For 14 films with (11-20) faces, the mean nearest-neighbour distance and ionisation energy were calculated with PBEsol, using VASP, and the results are collected in the following table.

| crystal | crystal structure | film | mean nearest-neighbour distance (Å) | ionisation energy (eV) |
|---|---|---|---|---|
| KNaF2(11-20) | R-3m | 3.5 Å | 2.242 | 6.096 |
| AlGaPN(11-20) | P3m1 | 7.0 Å | 1.973 | 5.353 |
| ScCuS2(11-20) | P3m1 | 5.6 Å | 2.284 | 4.950 |
| B2PN(11-20) | – | 7 Å, P at the surface | 1.631 | 5.018 |
| Ga4C3(11-20) | R-3m | 8.4 Å | 1.980 | 4.573 |
| LiYS2(11-20) | R-3m | 7.7 Å | 2.483 | 5.044 |
| Al3Ga2As5(11-20) | R3m | 6.0 Å | 2.445 | 5.231 |
| AlGaO3(11-20) | R3c | 4.9 Å | 1.834 | 6.845 |
| InCuO2(11-20) | P6_3/mmc | 8.3 Å | 1.895 | 4.607 |
| LiBiO3(11-20) | R-3c | 10.8 Å | 1.958 | 7.337 |
| Mg4TeS3(11-20) | P3m1 | 10.4 Å | 2.443 | 5.539 |
| Cd3Hg2Ge5N10(11-20) | – | 8 Å, Hg at the surface | 1.906 | 5.431 |
| MgCdS2(11-20) | P3m1 | 8.2 Å | 2.418 | 6.369 |
| CdHgS2(11-20) | R3m | 4.1 Å | 2.451 | 5.729 |

- The mean nearest-neighbour distance ranges from 1.631 Å for B2PN(11-20) to 2.483 Å for LiYS2(11-20).
- The ionisation energy and the mean nearest-neighbour distance show no discernible correlation here.
- ScCuS2(11-20) and B2PN(11-20) have nearly the same ionisation energy, 4.950 eV and 5.018 eV, yet clearly different values of mean nearest-neighbour distance, 2.284 Å and 1.631 Å.